Results for crystals of space group Cm: density and minimum optical phonon frequency

This page collects calculated density and minimum optical phonon frequency for 8 crystals of space group Cm. The calculations used PET-MAD-S 1.6 as implemented in UPET.

```
crystal     density (g/cm³)  min. optical phonon at Γ (cm⁻¹)
AlB3As2N2             4.499                           -120.9
Sn4Se3S5              4.855                             57.9
AlGa2SbAs2            4.886                             54.9
Ti3VC2N2              5.328                            187.2
Ta3VSe10              5.567                            -29.5
Si3Pb2                5.960                             42.4
Ge3Sn5C2              6.100                             39.8
Ge2Bi2Se5             6.293                            -94.8
```

We see no clear link between the minimum optical phonon frequency and the density among these crystals. The table lists imaginary phonon frequencies as negative numbers. Where one appears, the structure is not stable in this form. Calculations of this kind do not show whether all of these crystals can be made. Some exist only on paper.